For 6 films that contain hafnium, surface energy, density of states near the Fermi level, mean nearest-neighbour distance and work function were calculated with r2SCAN+D3(BJ) using the unnamed plane-wave code. The results are given below.

```
crystal        crystal structure    film  surface energy (J/m²)  DOS within 0.2 eV of the Fermi level (states/eV per atom)  mean nearest-neighbour distance (Å)  work function (eV)
Hf4N3(100)                I4/mmm  11.2 Å                   2.01                                                       0.42                                2.207                2.79
HfTaNbC3(010)               Imm2   9.0 Å                   2.01                                                       0.22                                2.165                3.40
HfCd(110)                 P4/nmm   4.3 Å                   1.65                                                       0.96                                2.986                3.78
HfAl2(10-10)            P6_3/mmc  13.6 Å                   2.12                                                       0.38                                2.714                3.90
HfP(11-20)              P6_3/mmc   9.1 Å                   2.17                                                       0.46                                2.507                3.92
HfRh3(111)            Cu3Au type  11.2 Å                   2.78                                                       0.92                                2.706                4.54
```

The highest density of states near the Fermi level in the table belongs to HfCd(110) (0.96 states/eV per atom), the lowest to HfTaNbC3(010) (0.22 states/eV per atom). The data show a tendency for a higher density of states near the Fermi level to go with a larger mean nearest-neighbour distance. HfP(11-20) and HfAl2(10-10) deviate from this tendency. HfP(11-20) has the higher density of states near the Fermi level of the two (0.46 states/eV per atom against 0.38 states/eV per atom), yet its mean nearest-neighbour distance is smaller than that of HfAl2(10-10) (2.507 Å against 2.714 Å).